### Table of band gap, formation energy and volume per atom for crystals that contain aluminium

Using CP2K with LDA, we calculated the band gap, formation energy and volume per atom of 9 crystals that contain aluminium. Here are the numbers. The mean atomic mass needs no calculation of this kind, since the formula fixes it.

```
crystal      structure  band gap (eV)  mean atomic mass (u)  formation energy (eV/atom)  volume per atom (Å³)
AlBN2             Pmma          2.507                  16.5                     -1.1088                11.210
AlN          rock salt          4.604                  20.5                     -1.6768                 8.021
AlB3As2N6         P3m1          0.000                  24.4                     -0.4151                10.476
Y2Sc3AlN6         C2/m          0.000                  35.3                     -2.0663                11.503
Y3AlGa3InN8         Pm          1.180                  45.6                     -1.1141                13.781
AlGa              Cmcm          0.000                  48.4                      0.1194                17.572
AlCuBr2Cl2          Cm          1.375                  53.5                     -1.2048                21.988
AlIn3P4           Pmmm          0.000                  61.9                      0.1016                19.471
AlGa2InSb3P         Pm          0.000                  84.7                     -0.1530                27.177
```

Crystals with a larger volume per atom tend to have a higher mean atomic mass as well, though not in every case. The trend does not hold for AlBN2 and AlN. The volume per atom is 11.210 Å³ for AlBN2 and 8.021 Å³ for AlN, while the mean atomic mass is 16.5 u for AlBN2, which is lower than the 20.5 u of AlN. For the volume per atom, the range runs from 8.021 Å³ for AlN up to 27.177 Å³ for AlGa2InSb3P. Keep in mind that LDA usually gives band gaps smaller than those measured. With LDA, the calculated volumes are usually a bit smaller than measured, and the densities correspondingly a bit higher. Not every crystal here is known to be makeable. Calculations like these cannot show that, and some exist only on paper.